## Results for films with (010) faces that contain nickel: mean nearest-neighbour distance and surface energy

This section reports calculated values of the mean nearest-neighbour distance and surface energy for 13 films with (010) faces that contain nickel. All calculations were carried out in LAMMPS 22 Jul 2025 at the EAM level.

| crystal | crystal structure | film | mean nearest-neighbour distance (Å) | surface energy (J/m²) |
|---|---|---|---|---|
| Al2CoNi(010) | Pmc2_1 | 4.9 Å | 2.35 | 2.3 |
| Fe3Ni(010) | Cmmm | 7.8 Å | 2.43 | 1.6 |
| Fe4Ni(010) | Fmmm | 5.9 Å | 2.44 | 1.6 |
| Fe2CoNi(010) | Cm | 3.8 Å | 2.44 | 2.0 |
| FeCoNi(010) | Imm2 | 7.0 Å | 2.48 | 1.8 |
| Fe3CoNiPd(010) | Amm2 | 3.7 Å | 2.49 | 1.7 |
| CoNi2Pd(010) | C2/m | 6.5 Å | 2.49 | 1.9 |
| NiCu3(010) | C2/m | 3.8 Å | 2.50 | 2.5 |
| CoNi3Pd2(010) | Amm2 | 5.6 Å | 2.50 | 1.7 |
| NiCu2Pt(010) | Cm | 7.9 Å | 2.51 | 2.4 |
| FeNiPd(010) | Imm2 | 8.8 Å | 2.55 | 1.7 |
| Al2NiAg(010) | C2/m | 8.5 Å | 2.65 | 1.3 |
| ZrNi(010) | Cmcm | 5.0 Å | 2.65 | 2.0 |

Of all crystals listed, NiCu3(010) shows the highest surface energy (2.5 J/m²). At the other end of the range stands Al2NiAg(010), with 1.3 J/m². The surface energy and the mean nearest-neighbour distance do not appear to be related in any systematic way for these crystals.